### Point defects in crystals that contain selenium, calculated outward shift of the neighbours, maximum shift of a host atom and gap between filled and empty levels

Below are the outward shift of the neighbours, maximum shift of a host atom and gap between filled and empty levels of 18 point defects in crystals that contain selenium, as calculated using r2SCAN+D3(BJ) in the unnamed plane-wave code.

| crystal | crystal structure | defect | mean outward shift of neighbours (Å) | max. shift of a host atom (Å) | gap between filled and empty levels (eV) |
|---|---|---|---|---|---|
| SnSeS | P-3m1 | Se-on-S antisite, cell of 24 atoms | 0.022 | 0.03 | 1.20 |
| GaIn3Se3S | P3m1 | Se-on-S antisite, cell of 32 atoms | 0.030 | 0.04 | 0.92 |
| Ga2TeSe | P6_3mc | Te-on-Se antisite, cell of 72 atoms | 0.089 | 0.09 | 0.91 |
| W2Mo2Se3S5 | P3m1 | S vacancy (site 4 of 5), cell of 35 atoms | -0.047 | 0.05 | 0.39 |
| Mo4Se5S3 | Cm | Se vacancy (site 2 of 5), cell of 23 atoms | -0.046 | 0.09 | 0.33 |
| ZrTiSe2S2 | P3m1 | S-on-Se antisite (next to 3 Ti), cell of 24 atoms | -0.034 | 0.03 | 0.33 |
| MoSeS | Pnma | S vacancy, cell of 23 atoms | -0.024 | 0.05 | 0.29 |
| MoSe2 | P6_3/mmc | Se vacancy, cell of 23 atoms | -0.043 | 0.05 | 0.28 |
| Ti2Sn3Se2S8 | P3m1 | S vacancy (site 2 of 8), cell of 44 atoms | 0.023 | 0.68 | 0.19 |
| Zn4CdTeSe4 | R3m | Se vacancy (site 1 of 4), cell of 29 atoms | -0.078 | 0.90 | 0.12 |
| Mo4Te3Se4S | P3m1 | S vacancy, cell of 47 atoms | -0.005 | 0.10 | 0.00 |
| Mg2Zn3TeSe4 | R3m | Mg vacancy (next to 1 Se and 3 Te), cell of 39 atoms | -0.258 | 0.29 | 0.00 |
| Zn4SeS3 | Amm2 | Zn vacancy (next to 2 S and 2 Se), cell of 47 atoms | -0.155 | 0.24 | 0.00 |
| GaIn3Te2Se2 | P3m1 | Ga vacancy, cell of 31 atoms | -0.551 | 1.06 | 0.00 |
| Hf4TiSe10 | P-3m1 | Se vacancy (site 1 of 5), cell of 44 atoms | 0.305 | 0.33 | 0.00 |
| WMoSe2S2 | Cm | W vacancy, cell of 35 atoms | 0.014 | 0.13 | 0.00 |
| Hf5Se9S | P3m1 | Se vacancy (site 3 of 9), cell of 44 atoms | 0.324 | 0.35 | 0.00 |
| Ga8Se5S3 | P3m1 | Ga vacancy (site 1 of 8), cell of 47 atoms | 0.015 | 0.56 | 0.00 |

Averaged over the 6 crystals that contain molybdenum, the maximum shift of a host atom is 0.08 Å. For the others the mean is 0.38 Å. Crystals whose gap between filled and empty levels is larger mostly show a smaller maximum shift of a host atom. Compare the S vacancy in Ti2Sn3Se2S8 with the S vacancy in Mo4Te3Se4S: gap between filled and empty levels 0.19 eV against 0.00 eV, maximum shift of a host atom 0.68 Å against 0.10 Å. Here the larger gap between filled and empty levels comes with a larger maximum shift of a host atom, contrary to the tendency.